## Calculated shear modulus and elastic constant C11 for crystals that contain aluminium

For each of 11 crystals that contain aluminium, the following table gives the shear modulus and elastic constant C11 as calculated with PET-OMat-S in UPET.

| crystal | shear modulus (GPa) | C11 (GPa) |
|---|---|---|
| Ti6CrAlC4 (P-6m2) | 104.65 | 337 |
| Al2Ga3In3Sb8 (P3m1) | 21.89 | 72 |
| TiTa2AlCo8 (P3m1) | 81.17 | 341 |
| Al2Ni (antifluorite) | 37.20 | 154 |
| AlCuPt2 (I4/mmm) | 72.30 | 267 |
| Al2AgPdSn2 (P-6m2) | 10.78 | 99 |
| Zn2AlPt3 (P4/mmm) | 62.52 | 289 |
| YAlPt (P-62m) | 34.46 | 141 |
| AlIn4P5 (R3m) | 33.44 | 112 |
| TiNbAl3Ni3 (R3m) | 47.44 | 219 |
| AlTlAg2S4 (I-4) | 16.19 | 68 |

There is a general tendency for the elastic constant C11 to be higher where the shear modulus is higher. Compared with TiTa2AlCo8, Ti6CrAlC4 has a higher shear modulus (104.65 GPa vs. 81.17 GPa) and still a lower elastic constant C11 (337 GPa vs. 341 GPa), contrary to the trend. Across the table, the shear modulus ranges from 10.78 GPa for Al2AgPdSn2 to 104.65 GPa for Ti6CrAlC4. Averaged over the 3 entries that contain titanium, the shear modulus is 77.75 GPa, whereas the remaining crystals average 36.10 GPa.